Worked example: Debye temperature and elastic constant C33 of crystals of space group I4/mcm

The table below lists the Debye temperature and elastic constant C33 of 10 crystals of space group I4/mcm, all calculated with PET-OMat-S in UPET.

```
crystal	elastic Debye temperature (K)	C33 (GPa)
AlPd3	294.7	220.4
Al3Mo5	466.7	378.5
Th2Zn	170.3	98.0
GaTlTe2	131.9	52.9
InTlTe2	108.4	46.7
Mn2P	476.1	154.6
CoGe2	395.5	232.2
CoPb2	162.9	89.6
Ta2Ni	292.1	325.2
Tl2Pt	130.3	115.0
```

- No crystal in the table exceeds the Debye temperature of Mn2P, which is 476.1 K, and none falls below that of InTlTe2, which is 108.4 K.
- The elastic constant C33 and the Debye temperature broadly rise together: the crystals with a higher elastic constant C33 are, for the most part, those with a higher Debye temperature.
- Compare Ta2Ni with Mn2P. The elastic constant C33 of Ta2Ni is higher (325.2 GPa against 154.6 GPa), while its Debye temperature is lower (292.1 K against 476.1 K).
- If we group together the 3 crystals that contain thallium, their Debye temperatures average 123.5 K. The other crystals average 322.6 K.